**Crystals of three elements: band gaps**

Listed are 10 crystals of three elements and their band gaps. The calculations used TASK and were carried out in GPAW. The crystal structures were relaxed beforehand with rev-vdW-DF2. Unlike the other columns, the mean atomic mass needs no calculation. The formula fixes it.

```
crystal          mean atomic mass (u)  band gap (eV)
CrSiTe3 (R-3)                    92.6          0.514
PbSnS2 (R-3m)                    97.5          0.650
As2TeO2 (R3m)                    61.9          0.819
WMo3Se8 (P-6m2)                  92.0          1.172
Ge2SeS (P2_1/m)                  64.1          1.460
PbSnS2 (Pmc2_1)                  97.5          1.615
SrSnO2 (P4mm)                    59.6          1.651
Ni3BrCl5 (Cm)                    48.1          2.033
ZnGeO2 (Cmc2_1)                  42.5          2.335
MnPS3 (C2/m)                     36.4          2.355
```

Where the band gap is larger, the mean atomic mass is mostly lower. Compare PbSnS2 (Pmc2_1) with As2TeO2. With 1.615 eV against 0.819 eV, PbSnS2 (Pmc2_1) has the larger band gap. Its mean atomic mass, however, is higher, at 97.5 u against 61.9 u. At one end of the band gap column stands MnPS3 with 2.355 eV. At the other end stands CrSiTe3 with 0.514 eV.